The gap between filled and empty levels and maximum atomic spin moment shown for these 7 point defects in crystals that contain titanium come from HSE06 calculations run in VASP 6.6.1. Relaxation of the crystal structures was done first, with PBEsol.

| crystal | crystal structure | defect | gap between filled and empty levels (eV) | max. spin moment of an atom (μB) |
|---|---|---|---|---|
| HfTiO4 | Pmc2_1 | Hf vacancy, cell of 23 atoms | 1.3 | 0.94 |
| LuScTi2O7 | C2 | 25% V | 2.8 | 0.94 |
| TiGeO4 | Cmmm | Ti vacancy, cell of 23 atoms | 0.2 | 0.67 |
| KLaTi2O6 | P4/mmm | 16.7% N | 0.0 | 0.61 |
| ZrHfTiGeO8 | Pm | 12.5% N | 2.2 | 0.57 |
| Li5TiP3 | C2/c | Ti vacancy, cell of 35 atoms | 0.0 | 0.52 |
| Ba2TiSnO6 | Amm2 | Ba vacancy, cell of 29 atoms | 0.0 | 0.23 |

A larger gap between filled and empty levels mostly goes with a larger maximum atomic spin moment. One exception is ZrHfTiGeO8 with 12.5% N. It has a larger gap between filled and empty levels than the Ti vacancy in TiGeO4, 2.2 eV against 0.2 eV, but a smaller maximum atomic spin moment, 0.57 μB against 0.67 μB.